## Computed density and mean nearest-neighbour distance for a set of crystals of three elements

We calculate the density and mean nearest-neighbour distance of 9 crystals of three elements with MACE-MPA-0, using MACE 0.3.16, and collect the results in the table below. The formula alone fixes the mean atomic mass, so this column does not come from the calculations.

<table>
<tr><th>crystal</th><th>structure</th><th>density (g/cm³)</th><th>mean atomic mass (u)</th><th>mean nearest-neighbour distance (Å)</th></tr>
<tr><td>NaLiO</td><td>P6_3/mmc</td><td>2.31</td><td>15.31</td><td>2.1435</td></tr>
<tr><td>La3ZnO4</td><td>P-43m</td><td>4.96</td><td>68.26</td><td>2.4161</td></tr>
<tr><td>Al2In3P5</td><td>R3m</td><td>3.81</td><td>55.33</td><td>2.4712</td></tr>
<tr><td>Li2AgP</td><td>P6_3/mmc</td><td>4.01</td><td>38.18</td><td>2.5247</td></tr>
<tr><td>Na2HCl</td><td>R-3m</td><td>1.86</td><td>20.61</td><td>2.5952</td></tr>
<tr><td>Cd2SeS</td><td>R-3m</td><td>6.27</td><td>83.96</td><td>2.7955</td></tr>
<tr><td>Ba3SnS4</td><td>Pm-3m</td><td>4.32</td><td>82.37</td><td>3.1646</td></tr>
<tr><td>SrICl</td><td>half-Heusler</td><td>3.77</td><td>83.32</td><td>3.2957</td></tr>
<tr><td>Ba3LaBi2</td><td>Immm</td><td>6.31</td><td>161.48</td><td>3.5856</td></tr>
</table>

In general, a higher mean atomic mass goes with a larger mean nearest-neighbour distance in this table. La3ZnO4 does not fit this tendency: its mean atomic mass is higher than that of Na2HCl (68.26 u against 20.61 u), yet its mean nearest-neighbour distance is smaller, 2.4161 Å against 2.5952 Å. Of all entries, Ba3LaBi2 shows the largest mean nearest-neighbour distance (3.5856 Å) and NaLiO the smallest (2.1435 Å).